Below, 9 crystals that contain copper are compared by their density, formation energy and volume per atom, each calculated with PBEsol as implemented in VASP 6.6.1.

| crystal | structure | density (g/cm³) | formation energy (eV/atom) | volume per atom (Å³) |
|---|---|---|---|---|
| Cu8SeSO2 | F-43m | 5.5 | -0.162 | 16.3 |
| CuAg2Sn | Pmmn | 9.8 | 0.011 | 16.8 |
| Al2Ni3Cu3 | Pmm2 | 7.7 | -0.330 | 11.4 |
| MgCdCu2O4 | R3m | 5.5 | -1.103 | 12.4 |
| MgZnCu6 | P4/mmm | 7.9 | -0.055 | 12.3 |
| Co2CuAg | R3m | 9.7 | 0.215 | 12.3 |
| CuAgHgGeSe4 | Ama2 | 6.4 | -0.136 | 24.5 |
| CuAg2Sn | I-4m2 | 9.8 | 0.033 | 16.8 |
| Co6Cu | P-3m1 | 9.4 | 0.033 | 10.5 |

The formation energy spans from -1.103 eV/atom for MgCdCu2O4 up to 0.215 eV/atom for Co2CuAg. Looking down the table, the crystals with a higher formation energy mostly show a higher density as well. Co2CuAg does not fit this tendency: its formation energy is higher than that of CuAg2Sn (Pmmn) (0.215 eV/atom against 0.011 eV/atom), yet its density is lower (9.7 g/cm³ against 9.8 g/cm³).